Volume per atom, formation energy and density for a set of crystals that contain titanium

The volume per atom, formation energy and density listed here for 13 crystals that contain titanium are calculated values. We obtained them with PET-OMAD-S in UPET. The mean atomic mass is included for reference. It follows from the formula and involves no calculation of the crystal.

\begin{tabular}{lrrrrr}
\hline
crystal & structure & volume per atom (Å³) & formation energy (eV/atom) & density (g/cm³) & mean atomic mass (u) \\
\hline
HfTi & C2 & 19.243 & 0.026 & 9.77 & 113.18 \\
Ti3Pb & P6\_3/mmc & 17.925 & -0.129 & 8.12 & 87.70 \\
TiPdSi & half-Heusler & 16.358 & -0.686 & 6.17 & 60.79 \\
TiTaAl8 & P2/m & 16.330 & -0.088 & 4.52 & 44.47 \\
TiPtGe2 & Pmn2\_1 & 16.240 & -0.541 & 9.92 & 97.05 \\
Ti2W3 & C2/m & 15.623 & -0.055 & 13.76 & 129.45 \\
TiNbSiGe & Cmm2 & 15.531 & -0.462 & 6.46 & 60.37 \\
TiSiGe & Pmc2\_1 & 15.043 & -0.503 & 5.47 & 49.53 \\
Ti2AlCu & P4/mmm & 14.696 & -0.239 & 5.26 & 46.57 \\
TiZnPt2 & Heusler & 14.680 & -0.734 & 14.24 & 125.85 \\
Ti6GaSiB & P-6 & 14.573 & -0.583 & 5.01 & 43.98 \\
Ti6Si2B & P-62m & 14.279 & -0.695 & 4.58 & 39.35 \\
Sc2TiN3 & Immm & 10.397 & -2.061 & 4.79 & 29.97 \\
\hline
\end{tabular}

Across the table, a higher formation energy tends to go with a larger volume per atom. Compare Ti2AlCu with TiPdSi. Although Ti2AlCu has the higher formation energy (-0.239 eV/atom, against -0.686 eV/atom), its volume per atom of 14.696 Å³ is smaller than the 16.358 Å³ of TiPdSi. Of the crystals listed, HfTi has the highest formation energy (0.026 eV/atom) and Sc2TiN3 the lowest (-2.061 eV/atom).